The table lists the c-axis thermal expansion coefficient at 300 K, density of states near the Fermi level and shear modulus of 10 crystals of space group P4/mmm, calculated with PBEsol in Quantum ESPRESSO.

| crystal | c-axis thermal expansion coefficient at 300 K (×10⁻⁶/K) | DOS within 0.2 eV of the Fermi level (states/eV per atom) | shear modulus (GPa) |
|---|---|---|---|
| SrAuO2 | 44.2 | 0.1 | 48.97 |
| VPt | 9.4 | 0.7 | 159.07 |
| TaAu | 8.0 | 0.7 | 82.16 |
| IrRu | 7.1 | 0.9 | 248.63 |
| HfTiCN | 6.5 | 0.3 | 199.27 |
| NbIr | 6.3 | 0.8 | 116.66 |
| TiTaCN | 6.3 | 0.3 | 212.11 |
| ZrHfC2 | 5.5 | 0.1 | 181.26 |
| Hf3TiN4 | 5.3 | 0.3 | 173.62 |
| NbRh | 4.9 | 0.8 | 90.20 |

No clear link between shear modulus and c-axis thermal expansion coefficient at 300 K appears in these data. The largest c-axis thermal expansion coefficient at 300 K in the table belongs to SrAuO2 (44.2 ×10⁻⁶/K), the smallest to NbRh (4.9 ×10⁻⁶/K).